I calculated the net spin moment per atom and surface energy of 10 films that contain platinum with PBEsol. The program used was VASP. The results are collected in the table.

```
crystal          crystal structure   film  net moment per atom (μB)  surface energy (J/m²)
MnAlPt(11-20)             P6_3/mmc  6.4 Å                      1.24                   1.88
FePt3(111)              Cu3Au type  6.7 Å                      1.05                   1.92
FeNi2Pt(110)                  Imma  4.2 Å                      1.16                   2.08
CoPt(10-10)                   R-3m  3.8 Å                      1.21                   2.28
Ni4PdPt2(11-20)                R3m  4.0 Å                      0.66                   2.28
Fe2PdPt(100)                I4/mmm  7.6 Å                      1.70                   2.34
CoNiPt(11-20)                 P3m1  6.6 Å                      1.01                   2.37
NiPt(110)                   P4/mmm  5.7 Å                      0.52                   2.46
FePt(110)                   P4/mmm  9.5 Å                      1.66                   2.54
Fe2Co2NiPt(010)               Amm2  3.6 Å                      1.74                   2.66
```

The table spans values of the surface energy from 1.88 J/m² to 2.66 J/m². The top value is found for Fe2Co2NiPt(010). The bottom value is found for MnAlPt(11-20). In this table, the net spin moment per atom and the surface energy are not clearly related. Of the crystals in the table, 3 contain cobalt. Their mean surface energy is 2.44 J/m². The mean surface energy of all others is 2.21 J/m².